The table below lists the volume per atom, density and band gap of 13 crystals that contain sodium, calculated with r2SCAN in the unnamed code. Unlike the other columns, the mean atomic mass comes from the chemical formula, not from the calculations.

| crystal | structure | volume per atom (Å³) | density (g/cm³) | mean atomic mass (u) | band gap (eV) |
|---|---|---|---|---|---|
| NaCl | CsCl type | 20.7 | 2.3 | 29.2 | 4.9 |
| Na3HSe | Pm-3m | 18.2 | 2.7 | 29.8 | 3.6 |
| NaCdBr3 | cubic perovskite | 32.6 | 3.8 | 75.0 | 1.5 |
| NaGeI3 | cubic perovskite | 40.9 | 3.9 | 95.3 | 0.5 |
| NaH | P6_3/mmc | 16.3 | 1.2 | 12.0 | 3.7 |
| NaHF2 | R-3m | 11.6 | 2.2 | 15.5 | 7.8 |
| NaPbF3 | cubic perovskite | 21.7 | 4.4 | 57.4 | 2.4 |
| NaTlS2 | P-4m2 | 28.0 | 4.3 | 72.9 | 1.1 |
| NaI | zinc blende | 44.5 | 2.8 | 74.9 | 4.4 |
| NaHgF3 | cubic perovskite | 18.2 | 5.1 | 56.1 | 0.9 |
| NaH | zinc blende | 17.5 | 1.1 | 12.0 | 4.1 |
| NaF | NiAs type | 12.2 | 2.9 | 21.0 | 7.2 |
| NaH | NiAs type | 13.9 | 1.4 | 12.0 | 4.0 |

The volume per atom ranges from 11.6 Å³ for NaHF2 up to 44.5 Å³ for NaI. There is a clear tendency in the table. Crystals whose volume per atom is larger usually have a mean atomic mass that is higher. One pair that goes against it is NaH (zinc blende) (volume per atom 17.5 Å³, mean atomic mass 12.0 u) and NaF (volume per atom 12.2 Å³, mean atomic mass 21.0 u). NaH (zinc blende) has the larger volume per atom, yet its mean atomic mass is lower. Mean volume per atom: 15.5 Å³ for the 5 crystals that contain hydrogen, 27.4 Å³ for all others.